**Calculated elastic constant C33 and Young's modulus of crystals of space group R3m that contain carbon**

The 10 crystals of space group R3m that contain carbon in the table below were calculated with PET-OMat-S in UPET, and for each we give the elastic constant C33 and Young's modulus.

| crystal | C33 (GPa) | Young's modulus (GPa) |
|---|---|---|
| NbGaCS | 153.8 | 147 |
| VInC2 | 205.7 | 111 |
| HfMoSiC | 258.7 | 112 |
| TiNbSiC | 277.3 | 130 |
| TaAlSiC | 289.5 | 212 |
| Ge4PbC5 | 349.0 | 271 |
| ZrHf4CN4 | 398.0 | 362 |
| CrWMoC2 | 402.8 | 214 |
| TiSi4C5 | 426.4 | 299 |
| HfTa4W2C7 | 519.4 | 462 |

Crystals with a higher elastic constant C33 tend to have a higher Young's modulus as well, though not necessarily without exceptions. Compare HfMoSiC and NbGaCS. HfMoSiC has the higher elastic constant C33, 258.7 GPa against 153.8 GPa, yet the Young's modulus of HfMoSiC, at 112 GPa, is lower than the 147 GPa of NbGaCS. With a nearly equal elastic constant C33 (398.0 GPa versus 402.8 GPa), ZrHf4CN4 and CrWMoC2 still have a markedly different Young's modulus, 362 GPa versus 214 GPa.

Calculations of this kind do not tell us whether all of these crystals can be made, and some of them exist only on paper.